# Table of shear modulus, bulk modulus and density of states near the Fermi level for crystals of space group Pmc2_1

The table below contains 7 crystals of space group Pmc2_1, together with their shear modulus, bulk modulus and density of states near the Fermi level as calculated in VASP 6.6.1 with PBEsol.

<table>
<tr><th>crystal</th><th>shear modulus (GPa)</th><th>bulk modulus (GPa)</th><th>DOS within 0.2 eV of the Fermi level (states/eV per atom)</th></tr>
<tr><td>PtIrSi2</td><td>103</td><td>219.55</td><td>0.15</td></tr>
<tr><td>CoPtSi2</td><td>100</td><td>206.71</td><td>0.23</td></tr>
<tr><td>AlBPN</td><td>85</td><td>168.38</td><td>0.21</td></tr>
<tr><td>NiPtSiGe</td><td>79</td><td>172.48</td><td>0.26</td></tr>
<tr><td>AlNi2As</td><td>65</td><td>146.48</td><td>0.35</td></tr>
<tr><td>GaNi2As</td><td>63</td><td>146.90</td><td>0.35</td></tr>
<tr><td>GaNi2Bi</td><td>40</td><td>112.22</td><td>0.34</td></tr>
</table>

The shear modulus ranges from 40 GPa for GaNi2Bi to 103 GPa for PtIrSi2. On the whole, a higher shear modulus goes together with a higher bulk modulus in this table. An exception is found in AlBPN and NiPtSiGe: although the shear modulus of AlBPN is higher (85 GPa against 79 GPa), its bulk modulus is lower than that of NiPtSiGe (168.38 GPa against 172.48 GPa). The mean shear modulus is 62 GPa for the 4 crystals that contain nickel and 96 GPa for the others.